Below are net spin moment per atom, mean nearest-neighbour distance and density for 9 crystals that contain niobium. The values come from PBEsol calculations run in VASP.

```
crystal,net moment per atom (μB),mean nearest-neighbour distance (Å),density (g/cm³)
NbVMn2O7 (Cm),0.91,1.835,4.256
TiNbO4 (P4/mmm),0.16,2.108,5.884
NbRuBr2N2 (P-6m2),0.58,2.193,6.192
Ti4NbCrN6 (P-3m1),0.17,2.093,6.222
HfNb2VO8 (Pmmm),0.20,2.012,6.538
HfNb2VO8 (Cmmm),0.23,2.008,6.586
Ba2NbRuO6 (P4/mmm),0.10,2.148,7.178
Nb4VN5 (I4/m),0.12,2.118,8.053
TiNbPb2O6 (P4/mmm),0.01,2.131,8.555
```

TiNbPb2O6 has the highest density in the table, 8.555 g/cm³. NbVMn2O7 has the lowest, 4.256 g/cm³. Mostly, the density is lower in crystals whose net spin moment per atom is larger. The tendency does not always hold. For HfNb2VO8 (Cmmm), the net spin moment per atom is larger than for TiNbO4 (0.23 μB against 0.16 μB), and still its density is higher (6.586 g/cm³ against 5.884 g/cm³).

Such calculations leave open whether all of these crystals can be made. Some of them exist only on paper.